## Crystals that contain copper: density of states near the Fermi level, maximum atomic spin moment and degree of spin polarisation near the Fermi level

For 10 crystals that contain copper, the density of states near the Fermi level, maximum atomic spin moment and degree of spin polarisation near the Fermi level given here were computed at the LDA level using SIESTA. The geometries were taken from an earlier relaxation performed with PBEsol. Of the quantities listed, the mean atomic mass is the one determined by the formula and not by the calculations.

| crystal | structure | DOS within 0.2 eV of the Fermi level (states/eV per atom) | mean atomic mass (u) | max. spin moment of an atom (μB) | degree of spin polarisation (%) |
|---|---|---|---|---|---|
| HfTiCu3 | P4mm | 0.54 | 83.4 | 0.237 | 1 |
| TiCu2Au | P4/mmm | 0.95 | 93.0 | 0.163 | 8 |
| Mn3Cu2PtSb3 | P3m1 | 0.43 | 94.7 | 4.079 | 18 |
| CuAg2Rh | P4/mmm | 0.88 | 95.5 | 0.259 | 18 |
| NiCu | C2/m | 1.04 | 61.1 | 0.159 | 24 |
| Co2NiCu2 | Immm | 0.95 | 60.7 | 1.453 | 57 |
| Mn3Cu5Ag2 | P4/mmm | 0.64 | 69.8 | 3.437 | 57 |
| Co3Cu4 | R-3m | 1.02 | 61.6 | 1.387 | 59 |
| NbFeCo3Cu3 | P-4m2 | 0.59 | 64.5 | 2.759 | 65 |
| Co2Ni2Cu | R-3m | 1.12 | 59.8 | 1.476 | 68 |

Taken as a whole, the entries with a higher density of states near the Fermi level show a lower mean atomic mass in most cases. The trend does not hold for TiCu2Au and NbFeCo3Cu3. Although the density of states near the Fermi level of TiCu2Au is higher (0.95 states/eV per atom compared with 0.59 states/eV per atom), its mean atomic mass of 93.0 u is higher than the 64.5 u of NbFeCo3Cu3.